Calculated volume per atom and density are tabulated for 17 crystals that contain silicon. Calculations were done with SevenNet-l3i5 in SevenNet.

| crystal | structure | volume per atom (Å³) | density (g/cm³) |
|---|---|---|---|
| Pt3IrSi4 | Pm | 15.216 | 12.139 |
| Si3SnO8 | Cmmm | 9.060 | 5.055 |
| FeSi | CsCl type | 10.707 | 6.508 |
| Pt7Si2Ge2 | P3m1 | 16.622 | 14.232 |
| SiO2 | P6_522 | 18.411 | 1.806 |
| SrAl2Si2 | P-3m1 | 22.837 | 2.876 |
| Co2Pd2Si3Ge | Pm | 13.761 | 7.355 |
| ZrTiSi2O8 | P-4m2 | 22.479 | 1.990 |
| Zr3SiO8 | Pmm2 | 11.364 | 5.233 |
| CoIrSi2 | Pmc2_1 | 12.995 | 9.817 |
| SiSn | Cm | 27.223 | 4.477 |
| CoNiPd2Si4 | P4mm | 12.921 | 7.114 |
| Hf2Si3GeN8 | Cm | 10.603 | 7.002 |
| Sc3ZrHf4Si4Ge4 | Cm | 18.268 | 7.629 |
| Ba3SiO5 | I4/mcm | 17.340 | 5.534 |
| SiPb | CsCl type | 23.970 | 8.150 |
| YFe2Si2 | I4/mmm | 15.000 | 5.685 |

Of all entries, SiSn has the largest volume per atom (27.223 Å³) and Si3SnO8 the smallest (9.060 Å³). The volume per atom and the density vary independently of each other in this set, as far as can be seen. The density follows from the mean atomic mass over the volume per atom, multiplied by 1.6605 to obtain g/cm³ when u and Å³ are used. SiO2 and Sc3ZrHf4Si4Ge4 have nearly the same volume per atom (18.411 Å³ and 18.268 Å³), but their density differs clearly: 1.806 g/cm³ against 7.629 g/cm³.